# Calculated bulk modulus, mean nearest-neighbour distance and elastic constant C44 of crystals of space group P-3m1 that contain germanium

With MACE-MPA-0 in MACE, the bulk modulus, mean nearest-neighbour distance and elastic constant C44 were calculated for 9 crystals of space group P-3m1 that contain germanium, and the table collects the results.

| crystal | bulk modulus (GPa) | mean nearest-neighbour distance (Å) | C44 (GPa) |
|---|---|---|---|
| LaCd2Ge2 | 56.23 | 2.846 | 23 |
| GeSn2S3 | 62.58 | 2.838 | 38 |
| Ge3Se2S | 64.03 | 2.781 | 53 |
| ZrTa2Ge3 | 136.96 | 2.638 | 113 |
| Mn3Ga2Co6Ge | 177.36 | 2.468 | 79 |
| Mn6Fe3Si2Ge | 122.87 | 2.426 | 62 |
| SiGe | 77.99 | 2.403 | 40 |
| Hf2GeO6 | 232.00 | 2.104 | 181 |
| BaCu2GeO4 | 51.37 | 1.932 | 7 |

At the extremes of bulk modulus stand Hf2GeO6 with 232.00 GPa and BaCu2GeO4 with 51.37 GPa. A higher bulk modulus mostly goes with a higher elastic constant C44. An exception is Mn3Ga2Co6Ge: its bulk modulus is higher than that of ZrTa2Ge3 (177.36 GPa against 136.96 GPa), yet its elastic constant C44 is lower (79 GPa against 113 GPa).